## Mean nearest-neighbour distance, formation energy and density for crystals of four elements

For 17 crystals of four elements I ran PET-OMAD-S calculations in UPET 0.3.1. The table gives the resulting mean nearest-neighbour distance, formation energy and density. The mean atomic mass follows from the formula alone.

| crystal | mean atomic mass (u) | mean nearest-neighbour distance (Å) | formation energy (eV/atom) | density (g/cm³) |
|---|---|---|---|---|
| Al2InBN4 (Pmm2) | 29.45 | 1.774 | -0.3714 | 4.6 |
| Al2B2SbN3 (Amm2) | 29.92 | 1.657 | -0.2439 | 3.5 |
| Sc2CuGeN4 (P-6m2) | 35.26 | 2.005 | -0.6241 | 4.9 |
| Na3Cu3AsN (Pmmm) | 43.57 | 2.210 | 0.3327 | 2.8 |
| CaSnBN (P4/nmm) | 45.90 | 1.902 | -0.3591 | 4.5 |
| HfTi3CN3 (R3m) | 47.02 | 2.139 | -1.7138 | 7.8 |
| Y2ScInN4 (Cm) | 49.20 | 2.297 | -1.3881 | 6.2 |
| Zn3GaAs2P (P-6m2) | 63.81 | 2.445 | -0.0047 | 5.4 |
| MgCdHgSe3 (P3m1) | 95.70 | 2.607 | -0.6541 | 5.7 |
| AlGa2In2Sb5 (C222_1) | 100.49 | 2.693 | -0.0914 | 5.4 |
| GaIn4Sb4P (Imm2) | 104.70 | 2.662 | -0.0769 | 5.6 |
| SbAs3Te5Se (Cm) | 106.35 | 2.807 | -0.0600 | 6.5 |
| SrCaCd4Sb4 (C2/m) | 106.44 | 2.931 | -0.4819 | 6.2 |
| SiGeSnPb (Pm) | 106.66 | 2.563 | 0.2370 | 6.1 |
| LiCdPtSn (F-43m) | 108.28 | 2.813 | -0.4993 | 10.5 |
| PtIrSiGe (Pmc2_1) | 122.00 | 2.424 | -0.5865 | 13.4 |
| Sr2InTlHg4 (R-3m) | 162.10 | 3.211 | -0.4396 | 10.3 |

A higher density tends to go with a higher mean atomic mass, though not in every case. Compare HfTi3CN3 and GaIn4Sb4P. The density of HfTi3CN3 is higher (7.8 g/cm³ against 5.6 g/cm³), but its mean atomic mass, 47.02 u, is lower than that of GaIn4Sb4P, 104.70 u. Why is GaIn4Sb4P less dense than HfTi3CN3 despite heavier atoms? Density is mean atomic mass divided by volume per atom, and each atom of GaIn4Sb4P occupies more space: 31.23 Å³ against 10.00 Å³. For LiCdPtSn and Sr2InTlHg4 the density is almost equal (10.5 g/cm³, 10.3 g/cm³). Their mean atomic masses differ clearly, 108.28 u and 162.10 u.